**Crystals of space group P-3m1 that contain scandium and their Grüneisen parameter, lattice parameter c, formation energy and linear thermal expansion coefficient at 300 K**

The table holds calculated Grüneisen parameter, lattice parameter c, formation energy and linear thermal expansion coefficient at 300 K. It covers 7 crystals of space group P-3m1 that contain scandium. The calculations used PET-OMAD-S in UPET 0.3.1.

| crystal | Grüneisen parameter at 300 K | c (Å) | formation energy (eV/atom) | linear thermal expansion at 300 K (×10⁻⁶/K) |
|---|---|---|---|---|
| LuMg3Sc2 | 1.3 | 6.24 | −0.006 | 15 |
| Sc3Au2Pt | 2.4 | 5.77 | −0.950 | 15 |
| Sc3AuRh2 | 2.1 | 5.65 | −0.904 | 13 |
| Sc3Ag2Ir | 1.9 | 5.75 | −0.557 | 12 |
| Sc3Au2Rh | 1.9 | 5.77 | −0.855 | 12 |
| ScIn2N3 | 2.0 | 7.88 | −0.575 | 11 |
| Sc2GaN3 | 2.0 | 7.51 | −1.440 | 10 |

Of all entries, Sc3Au2Pt has the largest Grüneisen parameter: 2.4. At the other end is LuMg3Sc2, with 1.3. In most cases a higher formation energy goes with a smaller Grüneisen parameter. This is a tendency, not a law.

An exception: Sc3AuRh2 has a higher formation energy than Sc2GaN3 (−0.904 eV/atom against −1.440 eV/atom). Its Grüneisen parameter is larger all the same (2.1 against 2.0). For the 3 crystals that contain gold, the Grüneisen parameter averages 2.1. The remaining crystals average 1.8.